## Calculated change in volume per atom and distance to the site's neighbours for sulfur-doped crystals

Here we report the change in volume per atom and distance to the site's neighbours for 11 sulfur-doped crystals, all calculated with PBEsol using the unnamed plane-wave code.

| crystal | crystal structure | defect | change in volume (%) | mean distance to neighbours (Å) |
|---|---|---|---|---|
| SiGe5N8 | Pm | S-doped, cell of 28 atoms | 5.4 | 2.2388 |
| MgVO3 | Cmcm | S-doped, cell of 40 atoms | 1.9 | 2.0498 |
| Ba2LaRuO6 | P-1 | S-doped, cell of 40 atoms | 1.9 | 2.3021 |
| MnCN2 | R-3m | S-doped, cell of 32 atoms | 1.5 | 1.5823 |
| Si | Cmcm | S-doped, cell of 60 atoms | 0.0 | 2.4299 |
| SrPdP | P6_3/mmc | S-doped, cell of 24 atoms | -0.4 | 2.4011 |
| SnTe | rock salt | S-doped, cell of 32 atoms | -0.9 | 3.0276 |
| IrSb3 | Im-3 | S-doped, cell of 32 atoms | -0.9 | 2.6898 |
| Cr5P4I4 | P3m1 | S-doped, cell of 26 atoms | -0.9 | 2.3379 |
| GaBi | zinc blende | S-doped, cell of 32 atoms | -1.6 | 2.5186 |
| Pb4TeSe3 | Cmmm | S-doped, cell of 32 atoms | -1.7 | 2.9987 |

As a rule, though not without exceptions, the distance to the site's neighbours is smaller where the change in volume per atom is larger. Compare S-doped SiGe5N8 with S-doped MnCN2: S-doped SiGe5N8 has a larger change in volume per atom (5.4 % against 1.5 %), and still its distance to the site's neighbours is larger (2.2388 Å against 1.5823 Å). S-doped Si and S-doped Cr5P4I4 give another counterexample. Compared with S-doped Cr5P4I4, S-doped Si shows a larger change in volume per atom (0.0 % versus -0.9 %) together with a larger distance to the site's neighbours (2.4299 Å versus 2.3379 Å).